For each of 8 point defects in crystals that contain titanium, the distance to the site's neighbours, change in volume per atom, substitution energy and maximum atomic spin moment given in the table were obtained from r2SCAN+rVV10 calculations carried out with the unnamed code.

| crystal | crystal structure | defect | mean distance to neighbours (Å) | change in volume (%) | substitution energy (eV) | max. spin moment of an atom (μB) |
|---|---|---|---|---|---|---|
| TiZnO3 | R3c | In-doped, cell of 40 atoms | 2.166 | 1.4 | 1.2 | 0.13 |
| TiO2 | I4_1/amd | La-doped, cell of 30 atoms | 2.308 | 7.3 | 3.8 | 0.20 |
| Ti3Pb2O8 | C2/m | Ga-doped, cell of 26 atoms | 1.843 | -0.5 | 0.5 | 0.36 |
| SrTiO3 | cubic perovskite | C-doped, cell of 40 atoms | 2.043 | 1.4 | 8.9 | 1.02 |
| TiN | rock salt | Ni-doped, cell of 32 atoms | 2.118 | -0.2 | 4.4 | 1.49 |
| TiNiO3 | R-3 | Al-doped, cell of 40 atoms | 1.937 | -0.7 | -3.7 | 1.58 |
| PbTiO3 | P4mm | Cr-doped, cell of 40 atoms | 1.901 | -1.2 | 4.2 | 1.76 |
| Ti3VAl2C2 | P3m1 | Mn-doped, cell of 32 atoms | 2.094 | -0.8 | 1.4 | 2.85 |

A positive relation between change in volume per atom and distance to the site's neighbours is apparent. Crystals whose change in volume per atom is larger generally have a larger distance to the site's neighbours, though not in every case. One departure from the trend concerns Ga-doped Ti3Pb2O8 and Mn-doped Ti3VAl2C2. With -0.5 % against -0.8 %, Ga-doped Ti3Pb2O8 has the larger change in volume per atom, but its distance to the site's neighbours (1.843 Å) is smaller than that of Mn-doped Ti3VAl2C2 (2.094 Å). The distance to the site's neighbours ranges from 1.843 Å for Ga-doped Ti3Pb2O8 to 2.308 Å for La-doped TiO2.